Values of Fermi velocity and lattice parameter a for crystals of space group F-43m that contain palladium

The following 7 crystals of space group F-43m that contain palladium are shown with Fermi velocity and lattice parameter a. The calculations used PW91 and were run in SIESTA.

| crystal | mean Fermi velocity (×10⁵ m/s) | a (Å) |
|---|---|---|
| Li2InPd | 8.7 | 6.44 |
| ZnNiCuPd | 7.1 | 5.91 |
| NiCuPdSn | 6.9 | 6.20 |
| LuZnAlPd | 6.3 | 6.53 |
| InNiCuPd | 6.0 | 6.19 |
| GaNiCuPd | 5.6 | 5.95 |
| ScZnAlPd | 5.4 | 6.38 |

The lattice parameter a ranges from 5.91 Å for ZnNiCuPd to 6.53 Å for LuZnAlPd. The lattice parameter a and the Fermi velocity show no clear relation here.